# Maximum atomic spin moments in a set of crystals of three elements

For 11 crystals of three elements, the maximum atomic spin moments were obtained from PW91 calculations carried out with GPAW, and the results are collected in the following table. The crystal structures used in these calculations had previously been relaxed with PBE. The mean atomic mass is obtained from the formula, not from the computational results.

| crystal | max. spin moment of an atom (μB) | mean atomic mass (u) |
|---|---|---|
| HfFe2O4 (spinel) | 3.5 | 50.6 |
| TiMnCo2 (Heusler) | 3.0 | 55.2 |
| TaNbCo4 (P-3m1) | 0.7 | 84.9 |
| CeAl2Ga2 (I4/mmm) | 0.6 | 66.7 |
| MgCu2O3 (Pmmn) | 0.0 | 33.2 |
| Ga2FeTe4 (P-42m) | 2.9 | 100.8 |
| Cr2TeO6 (P4_2/mnm) | 2.6 | 36.4 |
| MnCdS2 (R3m) | 4.2 | 57.9 |
| KFeS2 (C2/c) | 2.7 | 39.8 |
| KFeF3 (cubic perovskite) | 3.5 | 30.4 |
| Fe3Bi3S8 (R-3m) | 3.4 | 75.1 |

Among the crystals in the table, MnCdS2 has the largest maximum atomic spin moment, at 4.2 μB, while MgCu2O3 has the smallest, at 0.0 μB. Within this set, the maximum atomic spin moment does not follow the mean atomic mass in any recognizable way.